We calculated the band gaps for 9 crystals that contain oxygen, using evGW@r2SCAN in VASP 6.6.1, and collected the results in the table that follows. All crystal structures had been relaxed with HSE06 before these calculations were run. Unlike the other columns, the mean atomic mass follows from the formula alone.

| crystal | structure | mean atomic mass (u) | band gap (eV) |
|---|---|---|---|
| Sr2HfTiO6 | P4/mmm | 49.8 | 4.780 |
| Y2O3 | P-3m1 | 45.2 | 6.671 |
| TiSnO4 | I-4m2 | 38.4 | 5.251 |
| SiO2 | I-42d | 20.0 | 10.144 |
| ZrO2 | P2_1/c | 41.1 | 5.867 |
| SrCu2O2 | I4_1/amd | 49.3 | 3.272 |
| Ba3ZnP2O | P4/mmm | 79.3 | 1.665 |
| BaCaTi2O6 | Pmm2 | 36.9 | 5.016 |
| Li8SnPbO8 | Amm2 | 28.3 | 4.871 |

- Of all the crystals here, the band gap is largest for SiO2 (10.144 eV) and smallest for Ba3ZnP2O (1.665 eV).
- Looking across the table, a larger band gap tends to come with a lower mean atomic mass.
- Compare Y2O3 with Li8SnPbO8. The band gap is larger for Y2O3 (6.671 eV against 4.871 eV), but the mean atomic mass of Y2O3 is higher (45.2 u against 28.3 u).